**Crystals that contain boron: minimum direct gap, volume per atom and density**

The table lists the minimum direct gap, volume per atom and density of 8 crystals that contain boron, calculated with PBEsol in the unnamed plane-wave code. Unlike the other columns, the mean atomic mass is determined by the formula alone.

| crystal | minimum direct gap (eV) | volume per atom (Å³) | mean atomic mass (u) | density (g/cm³) |
|---|---|---|---|---|
| BiB (zinc blende) | 0.45 | 20.3 | 109.89 | 8.99 |
| BAs (P4_2/mnm) | 1.08 | 14.3 | 42.87 | 4.97 |
| BaZnBO3F (P-6) | 4.27 | 13.4 | 40.07 | 4.96 |
| BAs (P6_422) | 2.13 | 12.6 | 42.87 | 5.67 |
| BAsO4 (I-4) | 5.06 | 11.5 | 24.95 | 3.59 |
| B6As (R-3m) | 2.65 | 9.2 | 19.97 | 3.62 |
| MgB2C2 (Pnnm) | 1.70 | 9.2 | 13.99 | 2.54 |
| BN (P4_2/mnm) | 5.73 | 6.1 | 12.41 | 3.36 |

The table shows volume per atom and minimum direct gap moving in opposite directions: where the volume per atom is larger, the minimum direct gap is mostly smaller. The tendency does not hold for BaZnBO3F compared with MgB2C2. Although the volume per atom of BaZnBO3F is larger, 13.4 Å³ as opposed to 9.2 Å³, its minimum direct gap of 4.27 eV is larger than the 1.70 eV of MgB2C2.